Table of formation energy, density and mean nearest-neighbour distance: crystals of space group Amm2

Calculated values of formation energy, density and mean nearest-neighbour distance follow for 7 crystals of space group Amm2. Method: LDA. Program: CP2K. Mean atomic mass is taken from the formula rather than calculated.

```
crystal    formation energy (eV/atom)  density (g/cm³)  mean atomic mass (u)  mean nearest-neighbour distance (Å)
Al2B4P3N3                      -0.407             2.42                    19                               1.6501
Al5In3As8                      -0.380             4.64                    67                               2.4708
Ga8As5P3                       -0.361             5.01                    64                               2.3765
In8As5P3                       -0.210             5.41                    87                               2.5651
AlB5N6                         -1.305             2.39                    14                               1.4636
Al8As5P3                       -0.547             3.31                    43                               2.3858
Al4P3N                         -0.699             2.61                    27                               2.1269
```

A higher formation energy tends to go with a higher density, though not in every case. Al2B4P3N3 goes against this. Its formation energy is higher than that of Al8As5P3 (-0.407 eV/atom against -0.547 eV/atom), yet its density is lower (2.42 g/cm³ against 3.31 g/cm³).